We calculate the ionisation energy, electron affinity and minimum direct gap of 10 sheets that contain aluminium with HSE06@PBE, using GPAW, and collect the values in the table below. The crystal structures come from a prior relaxation with PBEsol.

| crystal | ionisation energy (eV) | electron affinity (eV) | minimum direct gap (eV) |
|---|---|---|---|
| Al2PBr | 5.147 | 4.1 | 2.319 |
| Al3P2N | 5.234 | 2.5 | 2.712 |
| ZnAl2Se4 | 5.253 | 3.2 | 2.322 |
| AlBP2 | 5.634 | 3.3 | 2.481 |
| BeAl2S4 | 5.763 | 3.0 | 3.037 |
| ZnAl2S4 | 5.801 | 3.2 | 2.846 |
| CaAl2S4 | 6.035 | 3.2 | 2.861 |
| Al8Te2Se5S | 6.036 | 3.6 | 2.471 |
| ZnAl2O4 | 6.215 | 2.5 | 3.709 |
| AlN | 6.225 | 2.1 | 4.904 |

AlN has the largest minimum direct gap in the table, at 4.904 eV, and Al2PBr the smallest, at 2.319 eV. In general, the electron affinity falls as the minimum direct gap rises, although not in every case. The tendency does not hold between AlBP2 and ZnAl2Se4: the minimum direct gap is 2.481 eV for AlBP2 and 2.322 eV for ZnAl2Se4, but the electron affinity is 3.3 eV for AlBP2 and 3.2 eV for ZnAl2Se4, so AlBP2 has the larger electron affinity. A further exception is CaAl2S4. Compared with Al3P2N, it shows a larger minimum direct gap (2.861 eV versus 2.712 eV) but an electron affinity that is larger (3.2 eV versus 2.5 eV). Al2PBr and ZnAl2Se4 have nearly the same minimum direct gap (2.319 eV and 2.322 eV) but clearly different values of the electron affinity (4.1 eV and 3.2 eV).